The table lists the density and minimum direct gap of 14 crystals that contain nitrogen, as calculated with vdW-DF-cx in VASP.

| crystal | structure | density (g/cm³) | minimum direct gap (eV) |
|---|---|---|---|
| LiN3 | C2/m | 1.900 | 4.11 |
| BN | wurtzite | 3.466 | 8.25 |
| AlN | wurtzite | 3.233 | 4.16 |
| GaN | zinc blende | 6.082 | 1.73 |
| BN | P-6m2 | 2.363 | 4.38 |
| Si2GeSn3N8 | Cm | 6.345 | 1.08 |
| GaAlN2 | P3m1 | 4.717 | 2.85 |
| YGaN2 | P3m1 | 5.265 | 1.08 |
| NaN3 | C2/m | 1.841 | 4.38 |
| Hf5SiN8 | R-3m | 9.961 | 1.24 |
| Y2Sc2InN5 | C2/m | 5.860 | 1.25 |
| ScGaN2 | P3m1 | 4.607 | 2.26 |
| Sc2Al2InN5 | C2/m | 5.228 | 1.97 |
| GaInN2 | P3m1 | 6.543 | 0.28 |

Crystals with a larger minimum direct gap tend to have a lower density. An exception is found in BN (wurtzite) and LiN3: the minimum direct gap of BN (wurtzite) is larger (8.25 eV against 4.11 eV), yet its density is higher (3.466 g/cm³ against 1.900 g/cm³).

GaN and YGaN2 also depart from the tendency. Although a larger minimum direct gap is obtained for GaN (1.73 eV, compared with 1.08 eV for YGaN2), its density of 6.082 g/cm³ is higher than the 5.265 g/cm³ found for YGaN2. The minimum direct gap of Hf5SiN8, 1.24 eV, is close to that of Y2Sc2InN5, 1.25 eV. The density, however, is 9.961 g/cm³ for Hf5SiN8 and 5.860 g/cm³ for Y2Sc2InN5. The 3 crystals that contain indium have a mean minimum direct gap of 1.17 eV. For the others, the mean is 3.23 eV. The minimum direct gap ranges from 0.28 eV for GaInN2 to 8.25 eV for BN (wurtzite).